Crystals that contain oxygen: bulk modulus, elastic constant C44, elastic constant C11 and Poisson's ratio

For 9 crystals that contain oxygen, the bulk modulus, elastic constant C44, elastic constant C11 and Poisson's ratio given below were obtained from PET-OMat-S+D3(BJ) calculations carried out in UPET.

| crystal | bulk modulus (GPa) | C44 (GPa) | C11 (GPa) | Poisson's ratio |
|---|---|---|---|---|
| MgO (rock salt) | 157 | 143 | 300 | 0.180 |
| Al6MoO12 (R-3) | 224 | 135 | 377 | 0.284 |
| ScHO2 (Pa-3) | 172 | 79 | 295 | 0.290 |
| Li7VO6 (R3) | 106 | 79 | 179 | 0.261 |
| LaFe2BiO6 (R3) | 134 | 66 | 258 | 0.284 |
| V2WMoO10 (P-4) | 22 | 29 | 106 | −0.008 |
| LaScO3 (P-6m2) | 111 | 22 | 151 | 0.355 |
| SnSO (P2_13) | 104 | 19 | 140 | 0.403 |
| AlInCu2O4 (R-3m) | 145 | 18 | 193 | 0.365 |

The Poisson's ratio ranges from -0.008 for V2WMoO10 to 0.403 for SnSO. A higher Poisson's ratio is, for most entries, accompanied by a lower elastic constant C44. The trend does not hold for Al6MoO12 and V2WMoO10. Although the Poisson's ratio of Al6MoO12, 0.284, is higher than that of V2WMoO10, -0.008, the elastic constant C44 of Al6MoO12 (135 GPa) is higher than that of V2WMoO10 (29 GPa).